## Crystals of three elements: densities of states near the Fermi level

This table contains 6 crystals of three elements. Their densities of states near the Fermi level were computed with WC in Quantum ESPRESSO 7.5. Prior to these calculations, the structures were relaxed with r2SCAN. The column of mean atomic mass is taken from the formulae and does not depend on the calculations.

| crystal | structure | mean atomic mass (u) | DOS within 0.2 eV of the Fermi level (states/eV per atom) |
|---|---|---|---|
| ZrSnSe4 | Cmmm | 88 | 0.2 |
| Al3NiRu2 | Cmmm | 57 | 0.3 |
| Hg5Te4Se | I4/mmm | 159 | 0.6 |
| Ba3LiN | P6_3/mmc | 87 | 0.8 |
| InNi2Ag3 | P-6m2 | 93 | 0.6 |
| Cd3Te2Se | P-3m1 | 112 | 0.4 |

Values of density of states near the Fermi level extend from 0.2 states/eV per atom, calculated for ZrSnSe4, up to 0.8 states/eV per atom, calculated for Ba3LiN. In the present data, the density of states near the Fermi level and the mean atomic mass are not related in any evident way.